**Crystals that contain lithium: effective electron mass, volume per atom and band gap**

We calculate the effective electron mass, volume per atom and band gap of 7 crystals that contain lithium with PBEsol in Quantum ESPRESSO 7.5, and the following table reports the results.

```
crystal             electron mass (mₑ)  volume per atom (Å³)  band gap (eV)
CsLiTa2O6 (P4/mmm)               0.396                 12.91            2.0
Na3LiH4 (Pm-3m)                  0.628                 12.52            3.4
KLiS (P4/nmm)                    0.340                 20.87            3.2
Li2AlGaO4 (C2/m)                 0.470                  8.46            4.8
Li8GeO6 (P6_3cm)                 0.610                  9.28            3.6
Na5Li3O4 (P-43m)                 0.404                 12.15            2.7
KLiTa2O6 (Pmm2)                  0.469                 12.54            2.1
```

KLiS shows the largest volume per atom in the table (20.87 Å³), while Li2AlGaO4 shows the smallest (8.46 Å³). The volume per atom and the band gap largely run against each other: where the volume per atom is larger, the band gap is usually smaller. One exception concerns KLiS and KLiTa2O6: KLiS has the larger volume per atom, 20.87 Å³ compared with 12.54 Å³, but its band gap, 3.2 eV, is larger than the 2.1 eV of KLiTa2O6. For Na3LiH4 the volume per atom is 12.52 Å³, for KLiTa2O6 it is 12.54 Å³, almost the same. The band gap, in contrast, differs clearly: 3.4 eV and 2.1 eV.